The table lists the band gaps of 13 crystals that contain aluminium, calculated with PBEsol+D3(BJ) in GPAW. All structures had been relaxed with r2SCAN prior to the calculations reported here. The column for mean atomic mass reflects only the formula of each crystal, not any calculated property.

```
crystal      structure  mean atomic mass (u)  band gap (eV)
Al2O3             R-3c                 20.39          6.150
Al6AsP5             Cm                 32.64          1.397
AlGa5N6           P31m                 38.30          2.331
Al2SeS2           Imm2                 39.41          1.129
AlGa4P4N            Cm                 44.38          0.245
AlGaIn4N6           Cm                 53.34          0.620
AlIn5N6           P31m                 57.09          0.235
AlAgSe2          I-42d                 73.20          1.110
AlGaSbAs            Cm                 73.35          0.000
AlIn2SbP2         P3m1                 73.39          0.000
AlGaIn4As6          Cm                 83.79          0.000
Al2Ga2InSb5         Cm                 91.70          0.365
AlTlSbP           P3m1                 96.02          0.000
```

Where the mean atomic mass is higher, the band gap is usually smaller. One departure from the trend concerns AlAgSe2 and AlGa4P4N. The mean atomic mass is 73.20 u for AlAgSe2 and 44.38 u for AlGa4P4N, while the band gap is 1.110 eV and 0.245 eV respectively, so the band gap of AlAgSe2 is larger. The band gaps from PBEsol+D3(BJ) are, as a rule, lower than measured band gaps.